Formation energies across crystals of space group Pnnm

Using CP2K with PBE, the formation energies were calculated for 13 crystals of space group Pnnm, and the results are collected below. The mean atomic mass column follows from the formulas and is not an outcome of the calculations.

```
crystal  formation energy (eV/atom)  mean atomic mass (u)
MgGe2B2                      0.3644                    38
RuMoN2                       0.1132                    56
CoNiAs2                     -0.2020                    67
NiAs2                       -0.2328                    70
CuSe2                       -0.0857                    74
RuAs2                       -0.3529                    84
CrGeTe2                     -0.0768                    95
NiAg3                        0.1847                    96
CoSb2                       -0.0519                   101
Ag3Pd                       -0.0346                   108
PtAs2                       -0.4602                   115
Ag3Ir                        0.3172                   129
IrTe2                       -0.1632                   149
```

In terms of formation energy, MgGe2B2 (0.3644 eV/atom) and PtAs2 (-0.4602 eV/atom) mark the two ends of the range. The formation energy and the mean atomic mass of these crystals do not appear to be related in any systematic way. Averaged over the 4 crystals that contain arsenic, the formation energy is -0.3120 eV/atom. For the remaining crystals the mean is 0.0630 eV/atom.